Here you will find calculated values of the maximum shift of a host atom, defect formation energy and outward shift of the neighbours for 9 aluminium vacancies. The calculations were done with MACE-MPA-0 in MACE 0.3.16.

```
crystal	crystal structure	defect	max. shift of a host atom (Å)	defect formation energy (eV)	mean outward shift of neighbours (Å)
TiNbAl2Ru4	R-3m	Al vacancy, cell of 31 atoms	0.038	4.4	-0.02
NbAl10W	P312	Al vacancy (site 3 of 5), cell of 35 atoms	0.064	1.7	-0.03
Zr2AlC	P6_3/mmc	Al vacancy, cell of 31 atoms	0.090	2.1	0.00
TiTaAl4	Imma	Al vacancy (site 1 of 4), cell of 23 atoms	0.108	2.1	-0.04
Al6CoNi2Ru3	P-3m1	Al vacancy (next to 6 Al, 3 Co, 1 Ni and 4 Ru), cell of 35 atoms	0.111	3.4	-0.02
AlN	wurtzite	Al vacancy, +2.4% biaxial strain in the (0001) plane, cell of 47 atoms	0.255	5.0	0.25
Al4SnO8	C2/m	Al vacancy (4-fold site), cell of 25 atoms	0.270	12.0	0.18
AlGaSbAs	Pm	Al vacancy (next to 3 As and 1 Sb), cell of 31 atoms	0.470	2.0	-0.18
Al7Ni	C2/m	Al vacancy (next to 11 Al and 1 Ni), cell of 31 atoms	0.470	0.2	-0.06
```

Looking at the outward shift of the neighbours and the defect formation energy side by side, the two tend to rise together. Compare the Al vacancy in Zr2AlC with the Al vacancy in TiNbAl2Ru4. Although the Al vacancy in Zr2AlC has the larger outward shift of the neighbours (0.00 Å, against -0.02 Å for the Al vacancy in TiNbAl2Ru4), its defect formation energy of 2.1 eV is lower than the 4.4 eV of the Al vacancy in TiNbAl2Ru4. The outward shift of the neighbours ranges from -0.18 Å for the Al vacancy in AlGaSbAs to 0.25 Å for the Al vacancy in AlN.